Crystals that contain gold: elastic constant C44 and elastic constant C12

The table lists elastic constant C44 and elastic constant C12 for 9 crystals that contain gold, all computed with MACE-MPA-0+D3(BJ) in MACE 0.3.16.

```
crystal     structure  C44 (GPa)  C12 (GPa)
NaLaAu4O8         I-4         39      53.58
CsLaAu4O8         I-4         37      68.25
AlGaAu2O4        R-3m         36     104.01
Li7Au2N3         R-3m         27      37.88
LiAuO          I4/mmm         17      79.45
NbAu3Te3Se        R3m         16      22.97
ZrCdAu6S6          R3         16      26.25
Rb3AuO2          R-3c         10      20.61
NbAu3Se4        P-43m          7      17.02
```

A higher elastic constant C44 usually goes with a higher elastic constant C12. One exception is NaLaAu4O8. Its elastic constant C44 is higher than that of AlGaAu2O4 (39 GPa vs 36 GPa), but its elastic constant C12 is lower (53.58 GPa vs 104.01 GPa). For the 5 entries that contain oxygen, the elastic constant C44 averages 28 GPa. The remaining ones average 16 GPa.